We calculate elastic constant C44 and lattice parameter a for 9 crystals of space group Pm-3n with PBE, running the unnamed code, and list the results below.

| crystal | C44 (GPa) | a (Å) |
|---|---|---|
| ZnNi3O4 | 41.96 | 5.356 |
| Ni3HgO4 | 56.79 | 5.538 |
| Cr3Si | 143.69 | 4.513 |
| ZnPd3O4 | 22.44 | 5.747 |
| MgNi3O4 | 49.83 | 5.340 |
| Mo3Si | 111.84 | 4.906 |
| Nb3Si | 69.96 | 5.112 |
| Nb3Sb | 70.01 | 5.295 |
| Mo3Ge | 103.31 | 4.957 |

The elastic constant C44 and the lattice parameter a tend to move in opposite directions: a higher elastic constant C44 usually comes with a smaller lattice parameter a. Compare Ni3HgO4 with ZnNi3O4: the elastic constant C44 of Ni3HgO4 is higher (56.79 GPa against 41.96 GPa), and still its lattice parameter a is larger, at 5.538 Å against 5.356 Å. Averaged over the 4 crystals that contain oxygen, the elastic constant C44 is 42.76 GPa, against 99.76 GPa for the rest. The elastic constant C44 spans from 22.44 GPa for ZnPd3O4 to 143.69 GPa for Cr3Si.